### Summary of density and volume per atom in crystals of space group P3m1

LDA calculations in CP2K 2026.2 give the density and volume per atom shown below for 12 crystals of space group P3m1. Unlike the other columns, the mean atomic mass follows from the formula alone.

| crystal | density (g/cm³) | volume per atom (Å³) | mean atomic mass (u) |
|---|---|---|---|
| Al3B5N8 | 2.698 | 9.5 | 15.4 |
| Al2SeS | 3.059 | 22.4 | 41.2 |
| Zn2TeS | 5.266 | 22.9 | 72.6 |
| Ge11C | 5.587 | 20.1 | 67.6 |
| Ga2In4Sb3As3 | 5.712 | 28.8 | 99.1 |
| AlGe2SbSe5 | 5.758 | 22.1 | 76.5 |
| In2SbAs | 5.777 | 30.6 | 106.6 |
| Ge3C | 5.875 | 16.2 | 57.5 |
| Ge2SnSe3 | 6.067 | 22.8 | 83.5 |
| CoNiPI | 6.147 | 18.6 | 68.9 |
| GeSn2Te2Se | 6.474 | 27.5 | 107.4 |
| HgPbSb2Te5 | 7.840 | 30.3 | 143.3 |

Where the mean atomic mass is higher, the volume per atom is usually larger too. An exception: CoNiPI has the higher mean atomic mass (68.9 u against 41.2 u for Al2SeS) but a smaller volume per atom (18.6 Å³ against 22.4 Å³). Mean volume per atom: 28.0 Å³ for the 4 crystals that contain antimony, 20.0 Å³ for the others. These calculations say nothing about whether all of the crystals can be made. Some are known only on paper.